**Calculated density and volume per atom for crystals of space group P4/mmm that contain selenium**

The table below lists the density and volume per atom of 12 crystals of space group P4/mmm that contain selenium, which I calculated with CHGNet 0.3.0 in the chgnet package. The mean atomic mass needs no calculation beyond the formula itself. These calculations do not tell me whether all of these crystals can be made. Some of them exist only on paper.

```
crystal     density (g/cm³)  volume per atom (Å³)  mean atomic mass (u)
Mg2SeS                 3.44                 19.26                    40
MgZnSe2                5.14                 19.99                    62
HfVSe4                 7.03                 21.48                    91
Hf2SeSF4               5.11                 22.09                    68
HfMoSe4                7.21                 22.66                    98
ZrHfSe4                6.86                 23.64                    98
Cd6TeSe2S3             6.02                 24.29                    88
BaCaSeO                4.45                 25.41                    68
Cd2TeSe                6.73                 26.60                   108
Pb2SeS                 7.64                 28.54                   131
Pb2TeSe                7.85                 32.84                   155
Ba2TeSe                4.89                 40.87                   120
```

- The volume per atom ranges from 19.26 Å³ for Mg2SeS to 40.87 Å³ for Ba2TeSe.
- On the whole, the mean atomic mass is higher where the volume per atom is larger.
- I note BaCaSeO against HfMoSe4 as an exception: the volume per atom is 25.41 Å³ vs. 22.66 Å³, so the volume per atom of BaCaSeO is larger, while its mean atomic mass, 68 u, is lower than the 98 u I get for HfMoSe4.
- Taking only the 4 crystals that contain tellurium, I get a mean volume per atom of 31.15 Å³, against 22.88 Å³ for all other entries.